**Surface energy and mean nearest-neighbour distance for films with (100) faces**

Calculated values of surface energy and mean nearest-neighbour distance are given below for 21 films with (100) faces. All calculations used SevenNet-l3i5+D3(BJ) and were run in SevenNet 0.13.0.

| crystal | crystal structure | film | surface energy (J/m²) | mean nearest-neighbour distance (Å) |
|---|---|---|---|---|
| Ca2As(100) | I4/mmm | 4.6 Å | 0.415 | 2.92 |
| Sr2Ca2BiSbO(100) | I4mm | 11.9 Å | 0.852 | 2.77 |
| Cs2NbCuSe4(100) | Fddd | 7.2 Å | 0.782 | 2.69 |
| Na3Ag2Cl5(100) | C2/m | 11.5 Å | 0.593 | 2.61 |
| AlIn2SbAs2(100) | Imm2 | 6.4 Å | 0.645 | 2.60 |
| In3As2P(100) | C2 | 18.9 Å | 0.719 | 2.59 |
| NaZnP(100) | P4/nmm | 6.0 Å | 0.734 | 2.57 |
| Cd3Br4F2(100) | I4/mmm | 8.1 Å | 0.157 | 2.45 |
| GaInAsP(100) | Pmn2_1 | 6.2 Å | 0.825 | 2.42 |
| BaScIO2(100) | Cmcm | 9.1 Å | 1.105 | 2.39 |
| LaCuSeO(100) | P4/nmm | 8.0 Å | 1.002 | 2.34 |
| LiBeP(100) | P4/nmm | 5.4 Å | 1.134 | 2.23 |
| RbAuO2(100) | Cmcm | 11.8 Å | 0.319 | 2.22 |
| ZrHfO4(100) | P2_1 | 15.1 Å | 1.866 | 2.06 |
| HfO2(100) | P4_2/nmc | 8.9 Å | 1.801 | 2.06 |
| Mg4ZnO5(100) | C2/m | 8.6 Å | 3.288 | 1.98 |
| ScTaO4(100) | I-4m2 | 5.9 Å | 1.194 | 1.94 |
| MgGeO3(100) | C2/m | 10.7 Å | 1.017 | 1.87 |
| GeSnO4(100) | P-42_1m | 4.7 Å | 0.967 | 1.81 |
| LaTaSiGeO8(100) | I-4m2 | 3.5 Å | 1.023 | 1.78 |
| SiO2(100) | rutile | 8.4 Å | 1.532 | 1.74 |

Of the crystals listed, Mg4ZnO5(100) has the highest surface energy (3.288 J/m²) and Cd3Br4F2(100) the lowest (0.157 J/m²). The data suggest that the mean nearest-neighbour distance is generally smaller for crystals with a higher surface energy. Sr2Ca2BiSbO(100) and RbAuO2(100) are an exception: the surface energy of Sr2Ca2BiSbO(100) is higher (0.852 J/m² against 0.319 J/m²), but its mean nearest-neighbour distance of 2.77 Å is larger than that of RbAuO2(100) (2.22 Å). For the 12 entries that contain oxygen, the mean surface energy is 1.331 J/m². The remaining entries have a mean of 0.667 J/m².